## Crystals that contain cobalt compared by density and mean nearest-neighbour distance

We calculate the density and mean nearest-neighbour distance of 19 crystals that contain cobalt with PBE in VASP and collect the values in the table below. The formula alone fixes the mean atomic mass, so it is not a calculated result.

\begin{tabular}{lrrr}
\hline
crystal & mean atomic mass (u) & density (g/cm³) & mean nearest-neighbour distance (Å) \\
\hline
In6Co2CuAu3 (P2/m) & 122 & 9.706 & 2.7623 \\
MnFeCo3Pt3 (P4mm) & 109 & 13.702 & 2.5523 \\
TaCrCo (P3m1) & 97 & 11.580 & 2.5888 \\
CoWP (Pnma) & 91 & 12.408 & 2.2511 \\
EuCo2As2 (I4/mmm) & 84 & 8.231 & 2.5046 \\
CoPdAs (Pnma) & 80 & 9.649 & 2.3891 \\
Co2Rh (C2/m) & 74 & 10.002 & 2.5301 \\
Co3Cu2Pd (P3m1) & 68 & 9.340 & 2.5176 \\
Ga3Co (P4\_2/mnm) & 67 & 7.002 & 2.3764 \\
ScCo6Ge6 (P6/mmm) & 64 & 8.065 & 2.4543 \\
Cd2Co3Ni3C2 (Pmmm) & 60 & 8.782 & 2.0713 \\
Ti3Co2Mo (Fmm2) & 60 & 6.882 & 2.5146 \\
Al4CoNi2Ru (R-3m) & 48 & 6.444 & 2.4948 \\
MnAl4CoNi4 (P4mm) & 46 & 6.281 & 2.4934 \\
CoNiSi2 (Pmm2) & 43 & 6.299 & 2.3556 \\
YCoO3 (Pnma) & 39 & 6.208 & 2.0044 \\
CaCo2CO (Fmmm) & 37 & 4.278 & 1.9965 \\
Co3N4 (Fd-3m) & 33 & 6.278 & 1.8327 \\
Li6CoO4 (P4\_2/nmc) & 15 & 2.731 & 1.9381 \\
\hline
\end{tabular}

The mean nearest-neighbour distance peaks at 2.7623 Å for In6Co2CuAu3 and bottoms out at 1.8327 Å for Co3N4. In most pairs of crystals, the one with the larger mean nearest-neighbour distance also has the higher mean atomic mass. Compare Ti3Co2Mo with CoWP: Ti3Co2Mo has the larger mean nearest-neighbour distance (2.5146 Å versus 2.2511 Å) but the lower mean atomic mass (60 u versus 91 u).

Calculations of this kind do not show whether all of these crystals can be made, and some of them exist only on paper.